### Results for crystals of space group P-6m2: elastic constant C13 and volume per atom

For 14 crystals of space group P-6m2, elastic constant C13 and volume per atom were calculated with PBEsol in VASP. The table sums up what came out.

| crystal | C13 (GPa) | volume per atom (Å³) |
|---|---|---|
| Ca2BrCl3 | 2.8 | 34.3 |
| KPb2PCl2 | 23.7 | 28.1 |
| Y4As2Se3 | 26.8 | 26.7 |
| Y4P2Se3 | 24.7 | 25.9 |
| KSrCO3F | 18.7 | 15.9 |
| CaPbO2 | 56.5 | 15.4 |
| W2SiGe | 197.5 | 15.2 |
| Al2CuPt | 115.1 | 14.2 |
| ScCu2IN2 | 60.2 | 14.1 |
| Nb4AlSiN2 | 181.9 | 13.5 |
| Sc2InCuO4 | 79.4 | 13.4 |
| Ti2BrN | 60.4 | 13.2 |
| NiCu3 | 105.0 | 11.1 |
| HfVN2 | 166.9 | 9.9 |

For volume per atom, the range runs from 9.9 Å³ for HfVN2 up to 34.3 Å³ for Ca2BrCl3. In most cases a higher elastic constant C13 goes along with a smaller volume per atom. W2SiGe goes against this: its elastic constant C13 is higher than that of Ti2BrN (197.5 GPa against 60.4 GPa), yet its volume per atom is larger (15.2 Å³ against 13.2 Å³). If we split the table, the 4 crystals that contain nitrogen come to 12.7 Å³ on average for volume per atom, and the remaining ones to 20.0 Å³.